# Fermi velocity and mean nearest-neighbour distance for crystals of space group Cmmm that contain molybdenum

The table holds calculated Fermi velocity and mean nearest-neighbour distance. It covers 6 crystals of space group Cmmm that contain molybdenum. The method is AM05, and the program is SIESTA. The column of mean atomic mass comes from the chemical formula alone.

| crystal | mean Fermi velocity (×10⁵ m/s) | mean nearest-neighbour distance (Å) | mean atomic mass (u) |
|---|---|---|---|
| WMo | 7.9 | 2.722 | 139.90 |
| NbWMo2 | 7.5 | 2.714 | 117.16 |
| TaNbMo2 | 6.3 | 2.743 | 116.44 |
| AgMo | 5.6 | 2.636 | 101.91 |
| TiMo | 4.6 | 2.649 | 71.91 |
| TiNbMo2 | 4.1 | 2.700 | 83.17 |

- The mean nearest-neighbour distance ranges from 2.636 Å for AgMo to 2.743 Å for TaNbMo2.
- Where the mean nearest-neighbour distance is larger, the mean atomic mass is usually higher too.
- TaNbMo2 and WMo are one exception to this. The mean nearest-neighbour distance of TaNbMo2 is larger (2.743 Å against 2.722 Å). Its mean atomic mass is lower (116.44 u against 139.90 u).